### The change in volume per atom, maximum gap near the Fermi level and distance to the site's neighbours of antimony-doped crystals that contain oxygen

We calculate the change in volume per atom, maximum gap near the Fermi level and distance to the site's neighbours of 10 antimony-doped crystals that contain oxygen with r2SCAN in VASP 6.6.1, and the following table reports the results.

| crystal | crystal structure | defect | change in volume (%) | max. gap near the Fermi level (eV) | mean distance to neighbours (Å) |
|---|---|---|---|---|---|
| ZnSnO3 | R-3 | Sb-doped, cell of 40 atoms | 1.0 | 1.92 | 2.0304 |
| HfSn3O8 | Cmmm | Sb-doped, cell of 24 atoms | 1.3 | 1.92 | 2.0929 |
| La4Se3O4 | Amm2 | Sb-doped, cell of 33 atoms | 1.1 | 0.30 | 3.3762 |
| SiGeSn2O8 | Cmmm | Sb-doped, cell of 24 atoms | 1.7 | 1.50 | 2.0585 |
| Cr2CoO4 | spinel | Sb-doped, cell of 28 atoms | 4.5 | 0.91 | 2.1169 |
| MgCdSn2O6 | R3 | Sb-doped, cell of 40 atoms | 0.8 | 2.26 | 2.0251 |
| Ba2ZrTiO6 | Fm-3m | Sb-doped, cell of 40 atoms | 0.2 | 1.76 | 2.1154 |
| Ba2HfPbO6 | Fm-3m | Sb-doped, cell of 40 atoms | 0.0 | 2.46 | 2.0289 |
| TiCd2SnO6 | R3 | Sb-doped, cell of 40 atoms | 1.1 | 1.89 | 2.2959 |
| CaBi2O4 | Imma | Sb-doped, cell of 28 atoms | -0.5 | 2.05 | 2.1983 |

On the whole, the change in volume per atom falls as the maximum gap near the Fermi level rises, although the trend admits exceptions. Compare Sb-doped HfSn3O8 with Sb-doped Ba2ZrTiO6. The maximum gap near the Fermi level of Sb-doped HfSn3O8 is larger (1.92 eV against 1.76 eV), while its change in volume per atom is larger (1.3 % against 0.2 %). The change in volume per atom spans a range from -0.5 % for Sb-doped CaBi2O4 to 4.5 % for Sb-doped Cr2CoO4.